# Progress table: maximum atomic spin moment and density of states near the Fermi level of point defects in crystals that contain oxygen

So far I have finished 6 point defects in crystals that contain oxygen. The table shows their maximum atomic spin moment and density of states near the Fermi level, all calculated with WC in GPAW 26.7.0. All structures were relaxed beforehand with r2SCAN, and I kept them fixed for the calculations reported here.

```
crystal    crystal structure                      defect  max. spin moment of an atom (μB)  DOS within 0.4 eV of the Fermi level (states/eV per atom)
Ba2NbFeO6             P4/mmm                    16.7% Cl                              3.16                                                       0.26
CaRhO3                  Cmcm                     16.7% N                              0.16                                                       0.33
Sr2ZrRuO6               I4/m                     16.7% F                              0.68                                                       0.39
Cu4O3               I4_1/amd                     16.7% N                              0.00                                                       0.40
CoPtO2                  R-3m  Au-doped, cell of 28 atoms                              0.00                                                       0.43
FeCo2O4                 Imma                      25% Mn                              4.00                                                       0.66
```

I looked for a trend between maximum atomic spin moment and density of states near the Fermi level but found none that is clear in these data.